A survey of crystals of space group Pm-3m by calculated volume per atom and shear modulus

For 17 crystals of space group Pm-3m, the volume per atom and shear modulus listed here were calculated with LDA, using SIESTA.

\begin{tabular}{lrr}
\hline
crystal & volume per atom (Å³) & shear modulus (GPa) \\
\hline
Na4H3I & 21.1 & 13.73 \\
ScGe4Sn3 & 22.6 & 14.81 \\
Li12Bi3Sb & 17.4 & 28.13 \\
Pb4Te3Se & 31.7 & 29.86 \\
SrPb3S4 & 25.5 & 34.89 \\
Sr3PbS4 & 25.8 & 35.28 \\
BaSr3F8 & 16.0 & 36.01 \\
ScSn3As4 & 22.5 & 44.13 \\
Mg8SiGe3 & 21.0 & 48.31 \\
Mg8Si3Ge & 20.9 & 48.92 \\
Sc3AlN & 16.3 & 96.14 \\
YIn3N4 & 12.9 & 109.98 \\
Sc3InN4 & 11.3 & 149.36 \\
NbW3C4 & 10.3 & 193.49 \\
Nb4C3N & 10.8 & 211.64 \\
Ti4C3N & 9.6 & 215.49 \\
Hf3TaC4 & 11.6 & 217.61 \\
\hline
\end{tabular}

A higher shear modulus is, for the most part, accompanied by a smaller volume per atom. Against this tendency, Sr3PbS4 has a higher shear modulus than Na4H3I (35.28 GPa against 13.73 GPa) but a larger volume per atom (25.8 Å³ against 21.1 Å³). The volume per atom ranges from 9.6 Å³ for Ti4C3N to 31.7 Å³ for Pb4Te3Se. On average, the volume per atom is 27.7 Å³ for the 3 crystals that contain lead, against 16.0 Å³ for the rest.

Calculations with LDA usually underestimate volumes slightly compared with measurement, so the densities are slightly too high.